Below are the elastic constant C33 and elastic constant C44 of 9 crystals that contain indium. These were computed, not measured. We used r2SCAN+D3(BJ)-ATM as run in the unnamed code.

```
crystal	C33 (GPa)	C44 (GPa)
Sc4InN5 (I4/m)	386.1	166
ScInN2 (P3m1)	162.3	54
Al2InSbP2 (P3m1)	141.7	32
In2SbP (P-4m2)	80.7	33
In2SeS (P3m1)	29.5	9
InSe (R3m)	28.4	9
In2TeS (P3m1)	27.8	8
Ga3InTeSe3 (P3m1)	27.6	8
Ga3InTe2Se2 (P3m1)	27.2	8
```

The elastic constant C33 ranged from 27.2 GPa for Ga3InTe2Se2 to 386.1 GPa for Sc4InN5. We saw a tendency in the table. Where the elastic constant C33 was higher, the elastic constant C44 was mostly higher too. An exception appeared with Al2InSbP2. Its elastic constant C33 of 141.7 GPa exceeded the 80.7 GPa of In2SbP. Its elastic constant C44 of 32 GPa was nonetheless lower than that of In2SbP, which was 33 GPa.